Values of formation energy, band gap and mean nearest-neighbour distance across crystals that contain silver

The table lists the formation energy, band gap and mean nearest-neighbour distance of 14 crystals that contain silver, calculated with HSE06 in the unnamed code.

| crystal | formation energy (eV/atom) | band gap (eV) | mean nearest-neighbour distance (Å) |
|---|---|---|---|
| In2Ag (antifluorite) | −0.04 | 0.00 | 2.88 |
| ScAgSe2 (I-42d) | −1.17 | 2.62 | 2.60 |
| In2AgAuS4 (I-4) | −0.47 | 0.91 | 2.50 |
| Mn2AlAgO4 (I-42m) | −1.91 | 1.43 | 1.92 |
| Ca2AlAgTe4 (I-42m) | −1.00 | 2.43 | 2.77 |
| In5Ag (P4/mmm) | 0.00 | 0.00 | 3.18 |
| Mn2GaAgTe4 (I-42m) | −0.56 | 1.19 | 2.69 |
| SrAgBiSe3 (P2_1/m) | −0.94 | 1.50 | 2.84 |
| Y3Zn2Ag (P4/mmm) | −0.38 | 0.00 | 3.11 |
| Ag2Au6Sn (Imm2) | −0.04 | 0.00 | 2.92 |
| InAgS2 (I-42d) | −0.57 | 1.52 | 2.50 |
| InAg3 (I4/mmm) | −0.07 | 0.00 | 2.97 |
| InAg2BS4 (I-4) | −0.44 | 2.17 | 2.17 |
| Ti2Al5Ag (Amm2) | −0.31 | 0.00 | 2.75 |

A larger band gap mostly goes with a lower formation energy. Compared with Mn2AlAgO4, InAg2BS4 has a larger band gap, 2.17 eV against 1.43 eV, and nevertheless a higher formation energy, −0.44 eV/atom against −1.91 eV/atom.